The following table gathers calculated maximum shift of a host atom, outward shift of the neighbours and gap between filled and empty levels for 6 molybdenum vacancies. The calculations were performed in GPAW 26.7.0 at the PBE level.

```json
[
  {"crystal": "WMoO6", "crystal structure": "P4/n", "defect": "Mo vacancy, cell of 31 atoms", "max. shift of a host atom (Å)": 0.18, "mean outward shift of neighbours (Å)": 0.08, "gap between filled and empty levels (eV)": 0.00},
  {"crystal": "W2MoSi6", "crystal structure": "C222", "defect": "Mo vacancy, cell of 35 atoms", "max. shift of a host atom (Å)": 0.12, "mean outward shift of neighbours (Å)": -0.08, "gap between filled and empty levels (eV)": 0.00},
  {"crystal": "MoSi2", "crystal structure": "P6_222", "defect": "Mo vacancy, cell of 26 atoms", "max. shift of a host atom (Å)": 0.12, "mean outward shift of neighbours (Å)": -0.05, "gap between filled and empty levels (eV)": 0.00},
  {"crystal": "MoTeS", "crystal structure": "–", "defect": "Mo vacancy, sheet, cell of 35 atoms", "max. shift of a host atom (Å)": 0.15, "mean outward shift of neighbours (Å)": 0.03, "gap between filled and empty levels (eV)": 0.10},
  {"crystal": "MoS2", "crystal structure": "–", "defect": "Mo vacancy, sheet, cell of 35 atoms", "max. shift of a host atom (Å)": 0.08, "mean outward shift of neighbours (Å)": 0.07, "gap between filled and empty levels (eV)": 0.15},
  {"crystal": "WMoS4", "crystal structure": "–", "defect": "Mo vacancy, sheet, cell of 35 atoms", "max. shift of a host atom (Å)": 0.08, "mean outward shift of neighbours (Å)": 0.07, "gap between filled and empty levels (eV)": 0.21}
]
```

For the other crystals the mean gap between filled and empty levels is 0.00 eV, while for the 3 that contain sulfur it is 0.15 eV. On the whole, crystals with a larger gap between filled and empty levels have a smaller maximum shift of a host atom, though the tendency is not without exceptions. Compare the Mo vacancy in MoTeS with the Mo vacancy in W2MoSi6: the gap between filled and empty levels is larger for the Mo vacancy in MoTeS (0.10 eV, against 0.00 eV), whereas the maximum shift of a host atom is larger (0.15 Å, against 0.12 Å).